The density of states near the Fermi level, maximum atomic spin moment and work function of 11 films that contain copper were calculated with PBEsol. The program was VASP. The results are in the table.

| crystal | crystal structure | film | DOS within 0.2 eV of the Fermi level (states/eV per atom) | max. spin moment of an atom (μB) | work function (eV) |
|---|---|---|---|---|---|
| NiCu(100) | C2/m | 12.1 Å | 1.12 | 0.3 | 5.147 |
| Co2Cu(001) | P2/m | 18.2 Å | 1.11 | 1.7 | 5.007 |
| CoCu2(111) | fluorite | 15.6 Å | 1.67 | 1.6 | 4.924 |
| CoCu(100) | P4/nmm | 3.6 Å | 0.93 | 1.8 | 4.872 |
| CoCu4(100) | C2/m | 10.9 Å | 0.82 | 1.5 | 4.759 |
| Al5FeCu4(010) | C2/m | 8.0 Å | 0.54 | 2.2 | 4.653 |
| Mn2AlCu(110) | Pmmm | 6.4 Å | 0.86 | 3.3 | 4.643 |
| CoCu2Ru(11-20) | P3m1 | 7.7 Å | 0.99 | 1.7 | 4.520 |
| MnCuAs(100) | P4/nmm | 7.1 Å | 0.63 | 3.2 | 4.465 |
| CoCu2Ag(11-20) | P3m1 | 5.2 Å | 0.77 | 1.8 | 4.437 |
| GdAl3Cu(100) | I4mm | 6.2 Å | 0.78 | 6.8 | 4.135 |

The maximum atomic spin moment and the work function mostly move in opposite ways. A crystal with a larger maximum atomic spin moment usually has a smaller work function. Not every pair follows the trend. Take Mn2AlCu(110) and CoCu2Ag(11-20), with a maximum atomic spin moment of 3.3 μB and 1.8 μB. The work function values are 4.643 eV and 4.437 eV. So the work function of Mn2AlCu(110) is larger, against the trend. Take the 3 crystals that contain aluminium. Their work function is 4.477 eV on average. The remaining crystals average 4.766 eV.